**Computed band gaps for crystals that contain selenium**

For 8 crystals that contain selenium, the table gives the band gaps as G0W0@PBE calculations in VASP 6.6.1 yield them. Before these calculations, the crystal structures had been relaxed with r2SCAN+rVV10. The calculations play no part in the mean atomic mass, which the formula already gives.

```
crystal           mean atomic mass (u)  band gap (eV)
Ga2SeS (P-6m2)                   62.62          2.144
WMoTeSe3 (Cm)                   107.38          1.211
WMo3Se8 (Pmm2)                   91.95          1.248
MoTeSe (P6_3mc)                 100.84          0.937
Se2C (Pa-3)                      56.65          4.282
Ge4Se3S (Pm)                     69.94          1.286
PbSe (Cmcm)                     143.09          1.148
ZrHf2Se5S (P3m1)                 97.24          1.052
```

Of all entries, Se2C shows the largest band gap (4.282 eV), while MoTeSe shows the smallest (0.937 eV). On the whole, the band gap falls as the mean atomic mass rises: where the mean atomic mass is higher, the band gap is mostly smaller. One exception involves WMoTeSe3 and ZrHf2Se5S. Although WMoTeSe3 has the higher mean atomic mass, with 107.38 u against 97.24 u, its band gap of 1.211 eV is larger than that of ZrHf2Se5S, 1.052 eV.